Computed mean nearest-neighbour distance and density in crystals of the CsCl type

For this exercise I calculated the mean nearest-neighbour distance and density of 8 crystals of the CsCl type with MACE-MPA-0, running MACE, and collected the results in the table below. The formula alone fixes the mean atomic mass, so this column does not depend on the calculations.

```
crystal  mean nearest-neighbour distance (Å)  mean atomic mass (u)  density (g/cm³)
TiBe                                   2.535                 28.44             3.77
MgMo                                   2.826                 60.13             5.75
CsH                                    3.331                 66.96             3.91
ZrV                                    2.886                 71.08             6.38
NbFe                                   2.661                 74.38             8.51
GaSb                                   3.104                 95.74             6.91
TiOs                                   2.677                119.05            13.39
NiAu                                   2.659                127.83            14.66
```

- The mean nearest-neighbour distance ranges from 2.535 Å for TiBe up to 3.331 Å for CsH.
- Sorting the table by mean nearest-neighbour distance does not bring the density values into any recognizable order.
- With mean nearest-neighbour distance values of 2.661 Å and 2.659 Å, NbFe and NiAu are hard to tell apart by mean nearest-neighbour distance. Their density separates them clearly, 8.51 g/cm³ against 14.66 g/cm³.